Crystals of four elements: effective hole masses

This table covers 8 crystals of four elements. Their effective hole masses were calculated in GPAW at the revPBE level. Geometries were relaxed with PBE before the runs reported here. No calculation is needed for the mean atomic mass, which the formula fixes.

```
crystal,structure,mean atomic mass (u),hole mass (mₑ)
Ge4Bi3SbTe10,Pm,129,0.39
Zr2Rh2BiSb,R3m,120,0.41
Na4Ag2SbAs,Amm2,63,0.44
AlGaIn3P5,Cm,60,0.42
ZnGa4HgS8,C2,57,0.50
Sc2AlBiO6,R-3,42,2.54
Zn2Be2SeS3,P3m1,40,0.42
AlFeN2O8,C2,20,3.19
```

On the whole, entries whose effective hole mass is larger show a lower mean atomic mass. Despite an effective hole mass of 0.50 mₑ, larger than the 0.42 mₑ of Zn2Be2SeS3, ZnGa4HgS8 has a mean atomic mass of 57 u, which is higher than the 40 u of Zn2Be2SeS3. Of all entries, AlFeN2O8 has the largest effective hole mass, at 3.19 mₑ, and Ge4Bi3SbTe10 the smallest, at 0.39 mₑ. For the 3 crystals that contain aluminium, the mean effective hole mass is 2.05 mₑ, compared with 0.43 mₑ for all other entries.

Not all of these crystals are necessarily possible to make, since some exist only on paper, and calculations of this kind cannot decide this.